### Crystals that contain tantalum: maximum atomic spin moment, density and formation energy

The table below lists the maximum atomic spin moment, density and formation energy of 7 crystals that contain tantalum, as calculated with PBEsol in VASP.

| crystal | structure | max. spin moment of an atom (μB) | density (g/cm³) | formation energy (eV/atom) |
|---|---|---|---|---|
| TaNbCo8Mo2 | P3m1 | 0.17 | 10.9 | −0.131 |
| Ta5CrC6 | C2/m | 1.83 | 13.4 | −0.507 |
| TaNb2VN4 | P4/mmm | 0.80 | 9.7 | −1.152 |
| TaFePb2O6 | Pmm2 | 3.28 | 9.8 | −1.838 |
| Ta2FeBiO8 | Cm | 3.97 | 8.2 | −2.224 |
| TiTaV2O8 | P2/m | 1.32 | 6.1 | −2.724 |
| HfTiTa2O8 | Immm | 0.65 | 8.5 | −3.041 |

No clear relation between the density and the maximum atomic spin moment appears in this table. Although the density of TaNb2VN4 (9.7 g/cm³) is close to that of TaFePb2O6 (9.8 g/cm³), the two differ markedly in maximum atomic spin moment, with 0.80 μB and 3.28 μB.